Calculated density of states near the Fermi level, volume per atom and Fermi velocity of crystals of space group P4/mmm

The table below lists the density of states near the Fermi level, volume per atom and Fermi velocity of 9 crystals of space group P4/mmm, as calculated with vdW-DF-C09 in SIESTA 5.4.2.

```
crystal,DOS within 0.2 eV of the Fermi level (states/eV per atom),volume per atom (Å³),mean Fermi velocity (×10⁵ m/s)
RhRe,0.92,14.00,5.25
ZnSnS2,0.21,20.17,7.83
LiBi,0.33,23.69,13.52
CdSnS2,0.18,21.87,6.75
InSb,0.53,28.88,10.91
InCuPt2,0.26,15.38,6.08
Al2Cu,0.31,16.27,10.17
Al2Pt,0.42,17.83,8.12
V2CN,0.64,8.71,4.63
```

At 28.88 Å³, the volume per atom of InSb is the largest in this set. That of V2CN, at 8.71 Å³, is the smallest. In general, crystals with a higher Fermi velocity also have a larger volume per atom, although the relation is not strict. This does not hold for Al2Cu and CdSnS2. The Fermi velocity is 10.17 ×10⁵ m/s for Al2Cu and 6.75 ×10⁵ m/s for CdSnS2, whereas the volume per atom is 16.27 Å³ for Al2Cu and 21.87 Å³ for CdSnS2, so that the volume per atom of Al2Cu is smaller.